## Table of densities of states near the Fermi level for a set of crystals that contain gold

This table brings together the densities of states near the Fermi level of 10 crystals that contain gold. The numbers come from calculations with RPBE in GPAW 26.7.0. We took structures that had already been relaxed with PBE. The mean atomic mass listed for each crystal is fixed by its formula and is not an outcome of the calculations.

```
crystal      structure  mean atomic mass (u)  DOS within 0.2 eV of the Fermi level (states/eV per atom)
Zn2AuPtGe2        R-3m                111.34                                                      0.344
LaAu2Si2        I4/mmm                117.80                                                      0.277
NiAuSn2          P-3m1                123.27                                                      0.471
Cd2AuPtGe2        R-3m                127.02                                                      0.333
In2AuPtGe2        R-3m                127.83                                                      0.396
AuPd3       Cu3Au type                129.06                                                      1.285
La2Au2SnAs       P-6m2                144.23                                                      0.779
InAu2SnSb2         R3m                145.16                                                      0.437
NiAuBi2          P-3m1                168.41                                                      0.476
Lu6CdAu           Pm-3                169.90                                                      1.186
```

Crystals with a higher density of states near the Fermi level mostly have a higher mean atomic mass as well, though the trend is not strict. Not every crystal fits, though. AuPd3 has a density of states near the Fermi level of 1.285 states/eV per atom against 0.476 states/eV per atom for NiAuBi2, but its mean atomic mass, at 129.06 u, is lower than the 168.41 u of NiAuBi2. AuPd3 stands out with the highest density of states near the Fermi level in the table (1.285 states/eV per atom), and LaAu2Si2 has the lowest density of states near the Fermi level (0.277 states/eV per atom).